Fermi velocity and mean nearest-neighbour distance of crystals of space group P4/mmm

We calculated Fermi velocity and mean nearest-neighbour distance for 6 crystals of space group P4/mmm with LDA. GPAW was used for all runs. The results are listed below.

```
crystal,mean Fermi velocity (×10⁵ m/s),mean nearest-neighbour distance (Å)
HfGeN2,7.343,2.23
Cu2RuMo,3.686,2.53
TiTaN2,9.012,2.13
V3Mo,3.895,2.57
NaBi,10.569,3.35
VIr,4.650,2.63
```

The mean nearest-neighbour distance does not follow the Fermi velocity in any clear way in these data. NaBi has the largest mean nearest-neighbour distance in the table, at 3.35 Å. TiTaN2 has the smallest, at 2.13 Å.